### The formation energy and Debye temperature of crystals that contain gallium

For 11 crystals that contain gallium, the formation energy and Debye temperature were calculated with LDA using Quantum ESPRESSO, and the results are collected in the following table.

| crystal | structure | formation energy (eV/atom) | elastic Debye temperature (K) |
|---|---|---|---|
| Al5GaN6 | P31m | −1.57 | 852.50 |
| ScAlGa2N4 | Cmmm | −1.12 | 814.40 |
| Y2Al3GaN6 | P3m1 | −1.34 | 689.06 |
| GaN | wurtzite | −0.79 | 630.92 |
| GaN | zinc blende | −0.78 | 625.13 |
| YScGaInN4 | P2/m | −1.08 | 513.93 |
| Ga3As2P | I-4m2 | −0.34 | 369.22 |
| Sc3GaPb | Pm-3m | −0.23 | 300.82 |
| GaInAs2 | P-4m2 | −0.24 | 278.26 |
| ZnAlGaSe4 | I-4 | −0.70 | 276.67 |
| GaInCdTe4 | I-4 | −0.31 | 184.27 |

A tendency can be seen for the formation energy to be lower in crystals whose Debye temperature is higher. Compared with ZnAlGaSe4, Sc3GaPb has the higher Debye temperature (300.82 K against 276.67 K). Even so, its formation energy is higher: −0.23 eV/atom against −0.70 eV/atom. Averaged over the 6 crystals that contain nitrogen, the Debye temperature is 687.66 K. For the remaining crystals the mean is 281.85 K.